# Elastic constant C13 and Debye temperature of crystals of space group P4/mmm that contain chlorine

Using UPET at the PET-MAD-S 1.6 level, we obtained the elastic constant C13 and Debye temperature of 8 crystals of space group P4/mmm that contain chlorine, as listed below.

| crystal | C13 (GPa) | elastic Debye temperature (K) |
|---|---|---|
| LiAgCl2 | 30.69 | 225 |
| NaAgCl2 | 25.42 | 221 |
| Li2ClF | 24.04 | 514 |
| NaCuICl | 15.97 | 216 |
| Na2ClF | 13.25 | 365 |
| NaInICl | 9.61 | 140 |
| CsKClF | 7.79 | 184 |
| CsRbClF | 6.45 | 172 |

Of all entries, Li2ClF has the highest Debye temperature (514 K) and NaInICl the lowest (140 K). There is a clear tendency for the elastic constant C13 to be higher in crystals whose Debye temperature is higher. One departure from this trend involves Li2ClF and LiAgCl2: although the Debye temperature of Li2ClF is higher (514 K versus 225 K), its elastic constant C13, 24.04 GPa, is lower than that of LiAgCl2, 30.69 GPa. Nor does the tendency hold for Na2ClF and NaAgCl2. Here the Debye temperature of Na2ClF, 365 K, is higher than the 221 K of NaAgCl2, but the corresponding elastic constant C13 values are 13.25 GPa and 25.42 GPa, so the elastic constant C13 of Na2ClF is lower.

Calculations of this kind do not show whether all of these crystals can be made, and some of them exist only on paper.